## The mean nearest-neighbour distance, shear modulus and transverse speed of sound of crystals of four elements

The 6 crystals of four elements in the table below are compared by their mean nearest-neighbour distance, shear modulus and transverse speed of sound. Every entry is a calculated value, obtained with r2SCAN as implemented in VASP.

```
crystal            mean nearest-neighbour distance (Å)  shear modulus (GPa)  transverse speed of sound (km/s)
AlGaSbAs (Pm)                                     2.51                 38.3                             2.861
Ba2NbAlO6 (Fm-3m)                                 2.15                105.7                             4.055
Rb2NbBiO6 (Fm-3m)                                 2.19                107.0                             3.988
Si2GeSnO8 (Immm)                                  1.82                154.1                             5.233
Al2CuAgTe4 (I-4)                                  2.63                 22.0                             2.042
Cs2AlGaS4 (C2)                                    2.62                  8.3                             1.604
```

There is a general tendency for the shear modulus to be higher where the transverse speed of sound is higher. The tendency does not hold everywhere. For Ba2NbAlO6, the transverse speed of sound is 4.055 km/s, above the 3.988 km/s of Rb2NbBiO6, but the shear modulus of Ba2NbAlO6, 105.7 GPa, is lower than that of Rb2NbBiO6, 107.0 GPa. Of all the entries, Si2GeSnO8 shows the highest shear modulus and Cs2AlGaS4 the lowest: 154.1 GPa against 8.3 GPa. A mean shear modulus of 122.3 GPa is found for the 3 entries that contain oxygen, compared with 22.9 GPa for the rest. It should be kept in mind that such calculations say nothing about whether every one of these crystals can be synthesised. Some are known only as theoretical structures.